Computed transverse speed of sound and formation energy across crystals of space group C2/m

This table covers 13 crystals of space group C2/m. It shows transverse speed of sound and formation energy. Each value is a PET-OMAD-S result from UPET.

| crystal | transverse speed of sound (km/s) | formation energy (eV/atom) |
|---|---|---|
| Ti6CN5 | 5.7 | -1.82 |
| YSc2Ga3N6 | 4.4 | -0.95 |
| Ti4Mo3N7 | 4.2 | -1.29 |
| YScIn2N4 | 3.6 | -0.90 |
| Hf5Nb2N7 | 3.4 | -1.73 |
| ZrTi2Mo2N5 | 3.3 | -1.31 |
| Na3Sc2InS6 | 3.1 | -1.48 |
| Mg2HgC3N6 | 2.6 | -0.32 |
| Ta5Sb2As2 | 2.4 | -0.40 |
| AlGaSbAs | 2.3 | 0.01 |
| TiSn3Se4S4 | 2.1 | -0.57 |
| LaAg2PS4 | 2.1 | -0.61 |
| InCdS2Br | 2.0 | -0.69 |

Formation energy spans from -1.82 eV/atom for Ti6CN5 to 0.01 eV/atom for AlGaSbAs. So AlGaSbAs has the highest formation energy and Ti6CN5 the lowest formation energy. Look at transverse speed of sound and formation energy side by side. A higher transverse speed of sound usually comes with a lower formation energy. Take Mg2HgC3N6 and InCdS2Br. Mg2HgC3N6 has the higher transverse speed of sound, 2.6 km/s against 2.0 km/s. But its formation energy is higher, -0.32 eV/atom against -0.69 eV/atom. Group the crystals by whether they contain nitrogen. There are 7 that do, with a mean formation energy of -1.19 eV/atom. The others have a mean of -0.62 eV/atom.

Keep in mind one limit. These calculations cannot tell whether every crystal here can be made. Some of them exist only on paper.